Computed maximum gap near the Fermi level, distance to the site's neighbours, maximum atomic spin moment and change in volume per atom for a set of point defects in crystals that contain strontium

The table below lists the maximum gap near the Fermi level, distance to the site's neighbours, maximum atomic spin moment and change in volume per atom of 7 point defects in crystals that contain strontium. All values were calculated with PBE in GPAW.

| crystal | crystal structure | defect | max. gap near the Fermi level (eV) | mean distance to neighbours (Å) | max. spin moment of an atom (μB) | change in volume (%) |
|---|---|---|---|---|---|---|
| SrCaF4 | P4/mmm | Bi-doped, cell of 24 atoms | 4.35 | 2.594 | 0.3 | 4.230 |
| SrWO4 | I4_1/amd | 25% V | 3.67 | 1.725 | 0.2 | −1.029 |
| BaSr2MgGe2O8 | P-3m1 | P-doped, cell of 28 atoms | 2.18 | 2.201 | 0.3 | 4.394 |
| Sr2TiSnO6 | I4/m | V-doped, cell of 40 atoms | 1.83 | 1.966 | 0.9 | −0.269 |
| Sr2SeS | P4/mmm | Sb-doped, cell of 32 atoms | 1.73 | 3.198 | 0.2 | 1.679 |
| BaSrTi2O6 | P4mm | V-doped, cell of 30 atoms | 1.03 | 1.966 | 0.8 | −0.778 |
| SrCu2O2 | I4_1/amd | 12.5% F | 0.87 | 2.496 | 0.1 | 2.127 |

In most cases, a larger distance to the site's neighbours goes together with a larger change in volume per atom. Compare Sb-doped Sr2SeS and P-doped BaSr2MgGe2O8: the distance to the site's neighbours is larger for Sb-doped Sr2SeS (3.198 Å as opposed to 2.201 Å), yet the change in volume per atom of Sb-doped Sr2SeS is smaller, at 1.679 % against 4.394 %. The change in volume per atom ranges from −1.029 % for SrWO4 with 25% V to 4.394 % for P-doped BaSr2MgGe2O8.